The table lists Poisson's ratio, mean nearest-neighbour distance, elastic constant C13 and bulk modulus for 14 crystals of space group R3m, all calculated with MACE-MPA-0 in MACE.

```
crystal      Poisson's ratio  mean nearest-neighbour distance (Å)  C13 (GPa)  bulk modulus (GPa)
TiSbO3                0.3381                               2.0166      57.32               95.21
HfVWC2                0.3326                               2.1394     189.98              260.15
TaNb2VC4              0.2563                               2.1955     219.53              320.51
Hf4TiCN4              0.2621                               2.2376     171.09              271.32
ZnAlPSe               0.3095                               2.3895      41.97               74.62
Zn5TeSeS3             0.3132                               2.3980      33.82               56.96
In5AsP3N              0.3290                               2.4670      43.87               69.07
AlGa4As5              0.2886                               2.4807      36.81               68.54
In8As4P3N             0.3264                               2.4952      37.91               60.08
TiTa2Co9              0.3130                               2.4985     133.88              220.45
Zn4Cd3HgSe8           0.3355                               2.5424      29.55               46.13
NiCu2Pt               0.3260                               2.5564     107.59              176.92
AuSbTe2               0.2714                               2.9005      12.86               23.20
In4SiPb               0.4277                               2.9524      30.94               31.44
```

In crystals whose elastic constant C13 is higher, the bulk modulus is mostly higher. Compare HfVWC2 with Hf4TiCN4: HfVWC2 has the higher elastic constant C13 (189.98 GPa against 171.09 GPa) but the lower bulk modulus (260.15 GPa against 271.32 GPa). Range of elastic constant C13: from 12.86 GPa for AuSbTe2 up to 219.53 GPa for TaNb2VC4.